Listed here are the substitution energy and change in volume per atom of 7 point defects in crystals that contain silver, each value calculated with PET-MAD-S 1.6 in UPET 0.3.1.

```
crystal     crystal structure                                                                defect  substitution energy (eV)  change in volume (%)
MgAgSb           half-Heusler                                            Ge-doped, cell of 24 atoms                       0.6                −1.902
InAgSe2                 I-42d                                            Ga-doped, cell of 40 atoms                      −0.1                −1.204
Ag5HgSn2                   Pm                                            As-doped, cell of 32 atoms                       0.4                −0.774
CuAgHgSnS4                I-4                                            In-doped, cell of 32 atoms                      −0.5                −0.068
InAgO2               P6_3/mmc                                            Sn-doped, cell of 32 atoms                       0.1                 0.234
Cu3Ag3Sn2                Pmm2  Cd-doped, −0.75% biaxial strain in the (100) plane, cell of 32 atoms                       0.2                 0.610
CuAg4PdSn2                 Pm                                            Au-doped, cell of 32 atoms                       0.5                 0.932
```

In this table the highest substitution energy belongs to Ge-doped MgAgSb, with 0.6 eV, and the lowest substitution energy to In-doped CuAgHgSnS4, with −0.5 eV. The substitution energy and the change in volume per atom do not appear to be related in any clear way here. I consider only neutral defects, with energies given for atoms exchanged with the pure elements.